**Distance to the site's neighbours, substitution energy, change in volume per atom and density of states near the Fermi level of point defects in crystals that contain barium from calculation**

For 8 point defects in crystals that contain barium, the distance to the site's neighbours, substitution energy, change in volume per atom and density of states near the Fermi level were calculated with PBE using GPAW 26.7.0 and are given below.

| crystal | crystal structure | defect | mean distance to neighbours (Å) | substitution energy (eV) | change in volume (%) | DOS within 0.4 eV of the Fermi level (states/eV per atom) |
|---|---|---|---|---|---|---|
| BaCuRuAs2 | I-4m2 | Ca-doped, cell of 25 atoms | 3.408 | 0.6 | -2.31 | 0.759 |
| BaHfAl4 | F-43m | Ta-doped, cell of 24 atoms | 3.313 | 1.4 | -1.13 | 0.589 |
| BaSi2 | CdI2 type | Sr-doped, cell of 27 atoms | 3.287 | 0.1 | -0.66 | 0.321 |
| BaCaSi4 | P2/m | Rb-doped, cell of 24 atoms | 3.281 | 1.5 | 0.89 | 0.218 |
| BaAlGe | P-6m2 | Sn-doped, +2.25% biaxial strain in the (0001) plane, cell of 24 atoms | 2.739 | 0.0 | 0.14 | 0.532 |
| BaNaP6 | Cm | Hf-doped, cell of 32 atoms | 2.653 | -0.2 | 0.20 | 0.170 |
| BaGa2H2 | P-3m1 | F-doped, cell of 30 atoms | 2.131 | -3.9 | 1.94 | 0.082 |
| Ba3N | P6_3/mcm | Hf-doped, cell of 24 atoms | 1.987 | 0.0 | -4.05 | 0.979 |

The distance to the site's neighbours and the substitution energy tend to rise together: a larger distance to the site's neighbours usually comes with a higher substitution energy. The tendency fails for Ca-doped BaCuRuAs2 and Rb-doped BaCaSi4. Although Ca-doped BaCuRuAs2 has the larger distance to the site's neighbours, 3.408 Å against 3.281 Å, its substitution energy of 0.6 eV is lower than the 1.5 eV of Rb-doped BaCaSi4. Ca-doped BaCuRuAs2 shows the largest distance to the site's neighbours in the table, 3.408 Å, while Hf-doped Ba3N shows the smallest, 1.987 Å.